Bismuth-doped crystals: change in volume per atom and distance to the site's neighbours

We ran SevenNet-l3i5 calculations in SevenNet for 13 bismuth-doped crystals. The table shows the resulting change in volume per atom and distance to the site's neighbours.

```
crystal,crystal structure,defect,change in volume (%),mean distance to neighbours (Å)
BaTe,rock salt,"Bi-doped, cell of 32 atoms",0.8,3.57
Sb,R-3m,"Bi-doped, cell of 32 atoms",0.5,3.24
Si2Ge3Sn,I-4m2,"Bi-doped, cell of 30 atoms",1.1,2.75
SiGe3,R-3m,"Bi-doped, +1% biaxial strain in the (0001) plane, cell of 32 atoms",1.4,2.73
Cr4InCuSe8,F-43m,"Bi-doped, cell of 28 atoms",1.8,2.70
Si9Ge,I-4,"Bi-doped, cell of 40 atoms",1.7,2.66
FeCo,CsCl type,"Bi-doped, cell of 32 atoms",3.7,2.61
HfNb3Mo2N6,P3m1,"Bi-doped, cell of 48 atoms",3.0,2.47
LaAlO3,R-3c,"Bi-doped, cell of 40 atoms",7.0,2.26
Na2TiMoO6,R3,"Bi-doped, cell of 40 atoms",4.1,2.23
Sr3ZrTi2O9,P-3m1,"Bi-doped, cell of 45 atoms",3.9,2.22
Al2NiO4,spinel,"Bi-doped, cell of 28 atoms",5.4,2.18
Sr2TiO4,I4/mmm,"Bi-doped, cell of 35 atoms",4.8,2.18
```

The distance to the site's neighbours and the change in volume per atom mostly run against each other: a larger distance to the site's neighbours usually means a smaller change in volume per atom. The trend fails for Bi-doped LaAlO3 and Bi-doped Sr3ZrTi2O9. Bi-doped LaAlO3 has the larger distance to the site's neighbours of the two, 2.26 Å against 2.22 Å. Still, its change in volume per atom is larger, at 7.0 % against 3.9 %.

The 5 crystals that contain oxygen have a mean change in volume per atom of 5.0 %. For the others, the mean is 1.8 %. In change in volume per atom, Bi-doped Sb sits at the bottom with 0.5 %. Bi-doped LaAlO3 sits at the top with 7.0 %.